Calculated distance to the site's neighbours and change in volume per atom for point defects in crystals that contain nitrogen

This table records the distance to the site's neighbours and change in volume per atom obtained for 11 point defects in crystals that contain nitrogen. All values were calculated with PBEsol in VASP.

```json
[
  {"crystal": "GaN", "crystal structure": "wurtzite", "defect": "5.56% Si", "mean distance to neighbours (Å)": 1.79, "change in volume (%)": 0.0},
  {"crystal": "ZnSiN2", "crystal structure": "P3m1", "defect": "25% Ag", "mean distance to neighbours (Å)": 2.13, "change in volume (%)": 2.2},
  {"crystal": "TaWMo2N4", "crystal structure": "P3m1", "defect": "6.25% B", "mean distance to neighbours (Å)": 2.19, "change in volume (%)": 0.7},
  {"crystal": "AlIn3N4", "crystal structure": "P3m1", "defect": "25% C", "mean distance to neighbours (Å)": 2.19, "change in volume (%)": 1.4},
  {"crystal": "Y2ScInN4", "crystal structure": "I-4m2", "defect": "Si-doped, cell of 32 atoms", "mean distance to neighbours (Å)": 2.21, "change in volume (%)": -0.9},
  {"crystal": "Ti7CN6", "crystal structure": "R-3m", "defect": "14.3% Zr", "mean distance to neighbours (Å)": 2.25, "change in volume (%)": 4.1},
  {"crystal": "Hf5NbC2N4", "crystal structure": "P-3m1", "defect": "20% Zr", "mean distance to neighbours (Å)": 2.30, "change in volume (%)": 0.7},
  {"crystal": "Ti3Nb2N5", "crystal structure": "C2/m", "defect": "S-doped, cell of 30 atoms", "mean distance to neighbours (Å)": 2.38, "change in volume (%)": 3.7},
  {"crystal": "Sc2Al3GaN6", "crystal structure": "Amm2", "defect": "Si-doped, cell of 24 atoms", "mean distance to neighbours (Å)": 2.45, "change in volume (%)": 13.9},
  {"crystal": "Ti4Al2CN", "crystal structure": "P-3m1", "defect": "Sn-doped, cell of 32 atoms", "mean distance to neighbours (Å)": 2.94, "change in volume (%)": 0.8},
  {"crystal": "Zr2InN", "crystal structure": "P6_3/mmc", "defect": "Zn-doped, cell of 32 atoms", "mean distance to neighbours (Å)": 3.16, "change in volume (%)": -0.7}
]
```

At 13.9 %, Si-doped Sc2Al3GaN6 showed the largest change in volume per atom of the table. Si-doped Y2ScInN4 showed the smallest change in volume per atom, at -0.9 %. The change in volume per atom showed no clear dependence on distance to the site's neighbours across the table. Averaged over the 3 crystals that contain aluminium, the change in volume per atom was 5.4 %. For the remaining crystals the mean was 1.2 %.